Table of change in volume per atom and distance to the site's neighbours for antimony-doped crystals that contain tellurium

Below are the change in volume per atom and distance to the site's neighbours of 9 antimony-doped crystals that contain tellurium. All values were calculated with SevenNet-l3i5 using SevenNet.

```
crystal	crystal structure	defect	change in volume (%)	mean distance to neighbours (Å)
ZnCdTe2	R3m	Sb-doped, cell of 28 atoms	2.426	3.0143
Cu2HgSiTe4	I-42m	Sb-doped, cell of 40 atoms	1.741	2.8687
InPbTe2	R-3m	Sb-doped, cell of 28 atoms	1.022	3.1139
Mg4Te3S	P3m1	Sb-doped, cell of 32 atoms	0.325	2.7527
Mg2AlAgTe4	I-42m	Sb-doped, cell of 40 atoms	0.201	2.7441
ZnCd5Te5Se	P3m1	Sb-doped, cell of 36 atoms	0.038	2.8107
Mg4TeS3	P3m1	Sb-doped, cell of 32 atoms	-0.199	2.7194
Cr4AlCuTe8	F-43m	Sb-doped, cell of 28 atoms	-0.427	2.7264
NaAlTeS	Pmm2	Sb-doped, cell of 32 atoms	-0.751	2.6634
```

The change in volume per atom ranges from −0.751 % for Sb-doped NaAlTeS up to 2.426 % for Sb-doped ZnCdTe2. On the whole, the distance to the site's neighbours follows the change in volume per atom upward, although some crystals may not fit the trend. A case that breaks the pattern is Sb-doped ZnCdTe2 next to Sb-doped InPbTe2. Its change in volume per atom is larger, 2.426 % compared with 1.022 %, and still its distance to the site's neighbours is smaller, 3.0143 Å compared with 3.1139 Å. The 3 crystals that contain aluminium have a mean change in volume per atom of −0.326 %, compared with 0.892 % for the rest.